## On the outward shift of the neighbours and maximum shift of a host atom of point defects in crystals that contain oxygen

For 10 point defects in crystals that contain oxygen, the table gives the outward shift of the neighbours and maximum shift of a host atom as calculated with rigid-ion Morse in LAMMPS.

| crystal | crystal structure | defect | mean outward shift of neighbours (Å) | max. shift of a host atom (Å) |
|---|---|---|---|---|
| SiGeSn2O8 | Immm | Si-on-Sn antisite, cell of 24 atoms | -0.125 | 0.31 |
| SnSiO4 | P-42_1m | Sn-on-Si antisite, cell of 24 atoms | 0.136 | 0.17 |
| Si2GeSnO8 | Pmmm | Ge-on-Si antisite (site 2 of 2), cell of 36 atoms | 0.038 | 0.05 |
| Si3GeO8 | P2/m | Si-on-Ge antisite, cell of 48 atoms | -0.042 | 0.05 |
| MgMnO2 | C2/m | Mn-on-Mg antisite, cell of 32 atoms | 0.036 | 0.04 |
| MgZnO2 | Pmn2_1 | Zn-on-Mg antisite, +2% biaxial strain in the (001) plane, cell of 32 atoms | -0.025 | 0.03 |
| MgZn4O5 | Cm | Mg-on-Zn antisite (site 1 of 4), cell of 30 atoms | 0.024 | 0.03 |
| MgZn2O3 | Cm | Mg-on-Zn antisite (site 3 of 4), cell of 36 atoms | 0.023 | 0.03 |
| MgZn5O6 | P31m | Mg-on-Zn antisite (site 2 of 2), cell of 36 atoms | 0.022 | 0.02 |
| MgZn3O4 | Pm-3m | Mg-on-Zn antisite, cell of 32 atoms | 0.014 | 0.02 |

Taking the 3 crystals that contain tin as a group, their mean maximum shift of a host atom is 0.18 Å, against 0.03 Å for all others. In this table, the maximum shift of a host atom and the outward shift of the neighbours are not related in any clear way.